### Crystals that contain sulfur: maximum atomic spin moments

For 7 crystals that contain sulfur, the maximum atomic spin moments given below were obtained from PBEsol calculations carried out in CP2K. All values refer to crystal structures that had been relaxed with rev-vdW-DF2 in an earlier step. The mean atomic mass listed in the table is obtained from the formula and does not depend on the calculations.

```
crystal            max. spin moment of an atom (μB)  mean atomic mass (u)
ZrHfVS6 (P3m1)                                 1.41                  57.0
VW3Se3S5 (P3m1)                                0.85                  83.3
VW3SeS7 (P3m1)                                 0.79                  75.5
Re4Te6SeS (P3m1)                               0.55                 135.1
NbReSe2S2 (P-6m2)                              0.32                  83.5
ReWS4 (P-6m2)                                  0.16                  83.0
TiReS4 (P-3m1)                                 0.00                  60.4
```

ZrHfVS6 and TiReS4 mark the two ends of the maximum atomic spin moment range, at 1.41 μB and 0.00 μB respectively. The maximum atomic spin moment shows no systematic dependence on the mean atomic mass for these crystals. Although the mean atomic mass of VW3Se3S5, 83.3 u, is almost equal to that of ReWS4, 83.0 u, their maximum atomic spin moments differ clearly, at 0.85 μB and 0.16 μB.